## Calculated values: minimum direct gaps of crystals of space group Amm2 that contain oxygen

The table lists the minimum direct gaps of 14 crystals of space group Amm2 that contain oxygen, calculated with PBE in Quantum ESPRESSO. All structures had been relaxed with PBEsol prior to the calculations reported here. Unlike the other columns, the mean atomic mass derives from the formula rather than from the calculations.

```
crystal     minimum direct gap (eV)  mean atomic mass (u)
KLaHf2O6                      3.908                 63.10
RbNbO3                        3.016                 45.27
CaTiO3                        2.865                 27.19
La2YScO6                      3.725                 50.77
SrTiO3                        2.343                 36.70
KLaTi2O6                      2.101                 36.97
KLaZr2O6                      3.550                 45.64
Zr3HfO8                       4.251                 48.35
ZrHfPb2O6                     2.259                 78.01
BaTiO3                        2.546                 46.64
TiSnPb2O6                     2.255                 67.70
Sr2ZrTiO6                     3.137                 41.03
SrZr2PbO6                     3.773                 57.33
TaBiSb2O10                    1.123                 56.67
```

Among the crystals listed, Zr3HfO8 has the largest minimum direct gap, at 4.251 eV, and TaBiSb2O10 the smallest minimum direct gap, at 1.123 eV. The table shows no clear relation between the minimum direct gap and the mean atomic mass. Along the series CaTiO3 2.865 eV, SrTiO3 2.343 eV, BaTiO3 2.546 eV, in which a single element descends one group, the minimum direct gap changes direction along the way.